The table lists the band gap, formation energy and mean nearest-neighbour distance of 11 crystals of space group Pm that contain selenium, calculated with PBE in GPAW. No calculation is involved in the mean atomic mass, which follows from the composition given by the formula.

| crystal | band gap (eV) | formation energy (eV/atom) | mean nearest-neighbour distance (Å) | mean atomic mass (u) |
|---|---|---|---|---|
| MgZn3TeSe2S | 0.606 | -0.74 | 2.480 | 67.26 |
| Zn3HgTeSe2S | 0.000 | -0.50 | 2.500 | 89.29 |
| Nb2Mo2Se3S3 | 0.000 | -0.80 | 2.467 | 71.08 |
| ZnCd2HgSe2S2 | 0.204 | -0.53 | 2.519 | 89.11 |
| Na2Ga2SeS3 | 0.000 | -0.55 | 2.507 | 45.07 |
| Mg2Zn2SeS3 | 1.960 | -1.06 | 2.412 | 44.32 |
| ZnCu3Se3S | 0.000 | -0.25 | 2.338 | 65.62 |
| Zn2Cd2Se3S | 0.855 | -0.67 | 2.474 | 78.07 |
| TaSbSe5 | 0.000 | -0.28 | 2.511 | 99.65 |
| Cd2Hg2TeSeS2 | 0.000 | -0.38 | 2.639 | 112.09 |
| MgZn2CdSe4 | 1.102 | -0.81 | 2.520 | 72.92 |

The mean nearest-neighbour distance is largest for Cd2Hg2TeSeS2 (2.639 Å) and smallest for ZnCu3Se3S (2.338 Å). With some exceptions, the crystals with larger mean nearest-neighbour distances are also those with higher mean atomic masses.

Compare Na2Ga2SeS3 (mean nearest-neighbour distance 2.507 Å, mean atomic mass 45.07 u) with Nb2Mo2Se3S3 (mean nearest-neighbour distance 2.467 Å, mean atomic mass 71.08 u). The mean nearest-neighbour distance is larger for Na2Ga2SeS3, but the mean atomic mass is lower, contrary to the tendency. The tendency is also broken by MgZn2CdSe4 and Zn3HgTeSe2S. Although the mean nearest-neighbour distance of MgZn2CdSe4 is larger, at 2.520 Å against 2.500 Å, its mean atomic mass of 72.92 u is lower than the 89.29 u of Zn3HgTeSe2S. Compare Zn3HgTeSe2S and Na2Ga2SeS3. Their mean nearest-neighbour distances, 2.500 Å and 2.507 Å, are close, while their mean atomic masses, 89.29 u and 45.07 u, differ markedly.

With PBE, calculated band gaps usually come out smaller than measured values.